Crystals that contain tungsten: basal-plane phonon-limited resistivity at 300 K, electron mean free path at 300 K, Poisson's ratio and elastic constant C44

Using the unnamed code at the PBEsol level, the basal-plane phonon-limited resistivity at 300 K, electron mean free path at 300 K, Poisson's ratio and elastic constant C44 were obtained for 10 crystals that contain tungsten. They are listed below.

\begin{tabular}{lrrrr}
\hline
crystal & basal-plane phonon-limited resistivity at 300 K (μΩ cm) & electron mean free path at 300 K (nm) & Poisson's ratio & C44 (GPa) \\
\hline
Pt3Ru3W2 (P-6m2) & 24.03 & 6.9 & 0.29 & 158.55 \\
TiAl2W5 (P-4m2) & 84.54 & 3.7 & 0.27 & 108.40 \\
WMoSiGe (P3m1) & 22.29 & 12.4 & 0.28 & 196.52 \\
W2SiGe (P-6m2) & 20.53 & 14.9 & 0.28 & 205.99 \\
TiW2CN2 (P-6m2) & 16.51 & 13.4 & 0.20 & 251.76 \\
TaWMoAs3 (P3m1) & 27.83 & 6.2 & 0.26 & 177.21 \\
TiCo6W (P-6m2) & 14.61 & 8.1 & 0.28 & 127.58 \\
Nb3W5 (R32) & 49.02 & 3.0 & 0.37 & 118.31 \\
TiAl6W (P4/mmm) & 43.92 & 7.9 & 0.20 & 105.96 \\
Nb2W2CN3 (P3m1) & 10.59 & 9.0 & 0.22 & 267.28 \\
\hline
\end{tabular}

There is a general tendency for the basal-plane phonon-limited resistivity at 300 K to decrease as the elastic constant C44 increases. The tendency does not hold for WMoSiGe and TiCo6W. Although WMoSiGe has the higher elastic constant C44 of the two (196.52 GPa, 127.58 GPa), its basal-plane phonon-limited resistivity at 300 K of 22.29 μΩ cm is higher than the 14.61 μΩ cm of TiCo6W. At 267.28 GPa, the elastic constant C44 of Nb2W2CN3 is the highest in the table. That of TiAl6W, 105.96 GPa, is the lowest.